Fermi velocity and density of states near the Fermi level of crystals of the Cu3Au type

The Fermi velocity and density of states near the Fermi level of 19 crystals of the Cu3Au type are tabulated below. I obtained them from calculations with r2SCAN, carried out in VASP. I did not relax the structures in this step. They had been relaxed with PBE beforehand. Mean atomic masses are taken from the formulas, not from the calculations.

```
crystal,mean atomic mass (u),mean Fermi velocity (×10⁵ m/s),DOS within 0.2 eV of the Fermi level (states/eV per atom)
LaBi3,191.46,8.42,0.54
TaIr3,189.40,6.43,0.32
NiW3,152.55,5.28,0.75
FeCo3,58.16,4.92,0.59
Li3Fe,19.17,4.47,0.49
FePt3,160.27,4.23,0.74
FeIr3,158.13,4.20,0.84
ScPt3,157.55,4.01,0.68
Co3Ru,69.47,3.94,0.82
FePd3,93.78,3.83,0.62
FeNi3,57.98,3.81,0.60
Co3Pd,70.80,3.63,0.75
NiPt3,160.98,3.23,1.40
Zr3Al,75.16,3.22,0.69
LiPd3,81.55,3.22,0.95
VPt3,159.05,3.12,0.92
Fe3Ni,56.56,3.02,0.99
Ni3Pd,70.62,2.84,1.31
Mn3Ni,55.88,2.37,1.14
```

The Fermi velocity ranges from 2.37 ×10⁵ m/s for Mn3Ni to 8.42 ×10⁵ m/s for LaBi3. The data show an inverse link between density of states near the Fermi level and Fermi velocity, although some crystals may not follow it.

Not every crystal fits. Compared with FeNi3, NiW3 has a higher density of states near the Fermi level (0.75 states/eV per atom versus 0.60 states/eV per atom) but a higher Fermi velocity (5.28 ×10⁵ m/s versus 3.81 ×10⁵ m/s). I see a steady increase of the Fermi velocity in FeNi3 3.81 ×10⁵ m/s, FePd3 3.83 ×10⁵ m/s, FePt3 4.23 ×10⁵ m/s, where one element moves down its group from one crystal to the next.